For 10 crystals of three elements, the table gives the elastic constant C13, elastic constant C33, elastic constant C12 and volume per atom as calculated in UPET at the PET-MAD-S 1.6 level.

\begin{tabular}{lrrrr}
\hline
crystal & C13 (GPa) & C33 (GPa) & C12 (GPa) & volume per atom (Å³) \\
\hline
Cs3Rb2Cl5 (P4/mmm) & 7 & 40 & 8.0 & 33.464 \\
AlGaBi2 (P-4m2) & 33 & 64 & 17.2 & 32.253 \\
AlInAs2 (R3m) & 35 & 120 & 42.3 & 25.574 \\
Si5Ge6Sn (P3m1) & 37 & 148 & 45.2 & 22.529 \\
GePb6C5 (R3) & 32 & 149 & 46.2 & 20.889 \\
Li8TiO6 (P6\_3cm) & 47 & 144 & 49.7 & 9.411 \\
Cu2ClF (P4/mmm) & 73 & 162 & 68.2 & 13.897 \\
Ba2MgF6 (P-3m1) & 48 & 94 & 73.1 & 16.542 \\
Mo4Ge3Sn (R3m) & 90 & 136 & 144.9 & 17.788 \\
NbCu6Mo (P-6m2) & 120 & 308 & 211.5 & 12.944 \\
\hline
\end{tabular}

The volume per atom ranges from 9.411 Å³ for Li8TiO6 to 33.464 Å³ for Cs3Rb2Cl5. Compared pair by pair, the crystal whose volume per atom is larger usually has the lower elastic constant C12. Mo4Ge3Sn and Li8TiO6 run counter to this tendency. The volume per atom of Mo4Ge3Sn (17.788 Å³) exceeds that of Li8TiO6 (9.411 Å³), whereas the elastic constant C12 of Mo4Ge3Sn (144.9 GPa) is higher than that of Li8TiO6 (49.7 GPa).